**Band gap and density of crystals that contain lithium**

Values of band gap and density were computed with LDA in SIESTA for 19 crystals that contain lithium. They are listed below. The mean atomic mass given in the table is obtained from the formula, not from the calculations.

| crystal | structure | mean atomic mass (u) | band gap (eV) | density (g/cm³) |
|---|---|---|---|---|
| Li6BiSb | P4/mmm | 46.5 | 0.4 | 4.532 |
| LiCd7 | P-6m2 | 99.2 | 0.0 | 8.672 |
| Li3Ag2F5 | I4/mmm | 33.2 | 0.0 | 5.542 |
| Li3As | P6/mmm | 23.9 | 0.8 | 1.921 |
| Li4VO4 | I-4 | 15.9 | 0.0 | 2.205 |
| NaLi7Se4 | P-43m | 32.3 | 3.2 | 2.962 |
| LiNbO2 | P6_3/mmc | 33.0 | 1.6 | 5.945 |
| LiPt8 | I4/mmm | 174.2 | 0.0 | 20.306 |
| LiAgS2 | Pnnm | 44.7 | 0.0 | 4.330 |
| BaLiAs | P-6m2 | 73.1 | 0.6 | 4.748 |
| LiNi3Cu3Sn | Amm2 | 61.5 | 0.0 | 8.681 |
| LiAg2H6 | P321 | 25.4 | 0.0 | 4.942 |
| LiAlC2O6 | R-3 | 15.4 | 4.5 | 3.097 |
| Li2O | rutile | 10.0 | 3.5 | 1.831 |
| SrLiSn | P6_3/mmc | 71.1 | 0.0 | 4.512 |
| LiZr2BiO6 | C2/m | 49.4 | 2.5 | 6.107 |
| Li2TaNbO6 | R3 | 38.4 | 3.4 | 6.249 |
| LiInBi8Te14 | P2/m | 149.2 | 0.0 | 7.853 |
| LiSbTe2 | Pnnm | 96.0 | 0.0 | 5.732 |

LiPt8 has the highest density (20.306 g/cm³) and Li2O the lowest (1.831 g/cm³). For most crystals in the table, a higher mean atomic mass corresponds to a higher density. The trend is broken by BaLiAs and Li2TaNbO6. With 73.1 u, BaLiAs has a higher mean atomic mass than Li2TaNbO6 with 38.4 u, but the density of BaLiAs (4.748 g/cm³) is lower than that of Li2TaNbO6 (6.249 g/cm³). The lower density of BaLiAs compared with Li2TaNbO6 follows from the room its atoms occupy, 25.55 Å³ per atom against 10.20 Å³. This outweighs their higher mean mass. SrLiSn and LiNbO2 also deviate from the trend: SrLiSn has the higher mean atomic mass (71.1 u against 33.0 u), but its density is lower (4.512 g/cm³ against 5.945 g/cm³). Density is mean atomic mass over volume per atom. The atoms of SrLiSn are heavier than those of LiNbO2, but the volume per atom of SrLiSn (26.16 Å³ against 9.21 Å³) is larger by a greater factor, so SrLiSn is less dense.

Calculations with LDA usually underestimate band gaps compared with measured values. The calculated densities are expected to be slightly high, since LDA usually gives volumes slightly smaller than measured.